## Calculated change in volume per atom, gap between filled and empty levels and substitution energy of boron-doped crystals that contain oxygen

Below are the change in volume per atom, gap between filled and empty levels and substitution energy of 13 boron-doped crystals that contain oxygen. All values come from PBE calculations run in VASP.

```
crystal	crystal structure	defect	change in volume (%)	gap between filled and empty levels (eV)	substitution energy (eV)
MgZn3Cd2O6	P3m1	B-doped, cell of 36 atoms	-3.54	0.000	-0.830
Si2N2O	Cmc2_1	B-doped, cell of 30 atoms	-2.52	0.039	2.989
Si2GeO6	C2	B-doped, cell of 36 atoms	-3.38	0.113	4.096
ZrHfSi2O8	I-4m2	B-doped, cell of 48 atoms	-1.21	0.191	3.715
HfSiO4	F-43m	B-doped, cell of 24 atoms	-3.64	0.000	4.144
Si3GeO8	P-4	B-doped, cell of 24 atoms	-5.26	0.296	4.017
NaYC2O6	C2	B-doped, cell of 30 atoms	1.32	0.289	-0.610
Li2Si2O5	Ccc2	B-doped, cell of 36 atoms	-2.48	0.341	3.635
ZnBeO2	P3m1	B-doped, cell of 36 atoms	0.37	0.000	2.780
ZnGeO3	R-3	B-doped, cell of 40 atoms	1.71	0.000	0.529
SiO2	P4_12_12	B-doped, cell of 24 atoms	-5.95	0.148	4.042
MgSiO3	Imm2	B-doped, cell of 30 atoms	-0.96	0.000	4.944
Zn2SiO4	I-42d	B-doped, cell of 28 atoms	-2.97	0.000	3.635
```

Comparing the change in volume per atom with the gap between filled and empty levels across the table shows no clear pattern.